The electron affinity, minimum direct gap and ionisation energy of films that contain tellurium

Listed below are 9 films that contain tellurium together with their electron affinity, minimum direct gap and ionisation energy, as calculated with PBE+D3(BJ) using CP2K. Before these calculations, all structures were relaxed with PBE.

```
crystal          crystal structure                    film  electron affinity (eV)  minimum direct gap (eV)  ionisation energy (eV)
Cs2TeC2SN2(100)                  –  8 Å, Te at the surface                   1.488                     3.58                    5.06
CsLiTeO4(100)                  I-4                   6.0 Å                   2.610                     3.10                    5.71
ZnCdTeSe(11-20)               P3m1                   4.4 Å                   3.408                     2.36                    5.77
HgZnTe2(11-20)                 R3m                   4.5 Å                   3.585                     1.71                    5.24
Na2Ag2TeO(100)                Cmm2                  16.3 Å                   2.667                     1.58                    4.24
Zn5TeSe2S2(100)              I-4m2                   8.1 Å                   3.789                     1.49                    5.28
CdHg4TeSe4(010)               Imm2                   6.7 Å                   4.523                     0.64                    5.16
In2TeC(11-20)                  R3m                   6.0 Å                   4.350                     0.36                    4.63
AuSbTe2(11-20)                 R3m                   4.1 Å                   3.857                     0.16                    4.01
```

The electron affinity ranges from 1.488 eV for Cs2TeC2SN2(100) to 4.523 eV for CdHg4TeSe4(010). The table shows a tendency for the electron affinity to be smaller in crystals whose minimum direct gap is larger. One counterexample is CdHg4TeSe4(010), whose minimum direct gap of 0.64 eV is larger than that of AuSbTe2(11-20) (0.16 eV). Its electron affinity of 4.523 eV is nevertheless larger than the 3.857 eV found for AuSbTe2(11-20).